The following table contains the gap between filled and empty levels and defect formation energy of 15 point defects in crystals that contain sulfur. All values are calculated, using PBE in VASP 6.6.1.

| crystal | crystal structure | defect | gap between filled and empty levels (eV) | defect formation energy (eV) |
|---|---|---|---|---|
| HfSn2Se2S4 | – | Se-on-S antisite (site 3 of 4), sheet, cell of 27 atoms | 0.67 | 0.2 |
| Mg2SeS | R-3m | Se-on-S antisite, cell of 28 atoms | 1.94 | 0.4 |
| ZnCdSeS | P3m1 | S vacancy, cell of 35 atoms | 1.13 | 2.7 |
| Cd4Se3S | P-43m | S vacancy, cell of 31 atoms | 1.08 | 2.6 |
| Mg2TeS | P-4m2 | Mg interstitial, cell of 33 atoms | 0.36 | 1.9 |
| MgZnSeS | P3m1 | Zn vacancy (next to 3 S and 1 Se), cell of 47 atoms | 0.00 | 4.0 |
| SiGeS4 | I-4 | Si interstitial, cell of 31 atoms | 1.15 | 1.9 |
| Zn3Cd2SeS4 | R3m | Se interstitial, cell of 41 atoms | 0.70 | 1.9 |
| Zn2SeS | P-4m2 | Zn-on-Se antisite, cell of 32 atoms | 1.17 | 3.6 |
| GeSeS | – | S-on-Se antisite, sheet, cell of 36 atoms | 0.17 | -0.2 |
| AlInS3 | R-3 | In vacancy, cell of 29 atoms | 0.00 | 4.8 |
| SiS2 | I-42d | Si vacancy, cell of 23 atoms | 2.04 | 4.6 |
| MnSO4 | Cmcm | Mn vacancy, cell of 35 atoms | 0.00 | 2.6 |
| MgZn3Hg2S6 | Cm | S vacancy (site 5 of 6), cell of 23 atoms | 1.23 | 1.5 |
| NiS | P4_2/mmc | H interstitial, cell of 33 atoms | 0.00 | 0.0 |

No clear relation between the gap between filled and empty levels and the defect formation energy is apparent in this table.

The defect energies are for neutral defects, with atoms exchanged against the pure elements.